## Calculated minimum direct gap, mean nearest-neighbour distance and electron affinity of films with (11-20) faces

Here we have 9 films with (11-20) faces. For each one the table gives the minimum direct gap, mean nearest-neighbour distance and electron affinity. These are calculated values, from PBEsol runs in the unnamed plane-wave code.

| crystal | crystal structure | film | minimum direct gap (eV) | mean nearest-neighbour distance (Å) | electron affinity (eV) |
|---|---|---|---|---|---|
| In20Sb2As3P15(11-20) | – | 10 Å, Sb at the surface | 0.97 | 2.5441 | 4.1 |
| In4AsP3(11-20) | R3m | 10.5 Å | 0.98 | 2.5403 | 4.2 |
| AlInSbAs(11-20) | P3m1 | 8.6 Å | 1.17 | 2.5376 | 3.9 |
| In20As3P15N2(11-20) | – | 10 Å, N at the surface | 0.76 | 2.4649 | 4.3 |
| Ga4InP5(11-20) | R3m | 3.9 Å | 1.95 | 2.3080 | 3.8 |
| Zn3HgS4(11-20) | P3m1 | 9.6 Å | 1.69 | 2.3040 | 4.2 |
| Si2Ge3C(11-20) | P3m1 | 3.7 Å | 0.78 | 2.0988 | 4.3 |
| Ga2In2AsN3(11-20) | R3m | 3.5 Å | 1.74 | 1.9682 | 3.9 |
| Mg2ZnCdO4(11-20) | P3m1 | 8.3 Å | 1.48 | 1.9544 | 4.1 |

A rough rule holds in this set. A larger electron affinity tends to come with a smaller minimum direct gap. Treat it as a tendency only. Not every pair follows the trend. For Zn3HgS4(11-20) the electron affinity is 4.2 eV and the minimum direct gap is 1.69 eV. For In20Sb2As3P15(11-20) they are 4.1 eV and 0.97 eV. So Zn3HgS4(11-20) has the larger electron affinity, but its minimum direct gap is larger. For Ga4InP5(11-20) the minimum direct gap is 1.95 eV. No crystal in the table goes above that. For In20As3P15N2(11-20) it is 0.76 eV, and none goes below.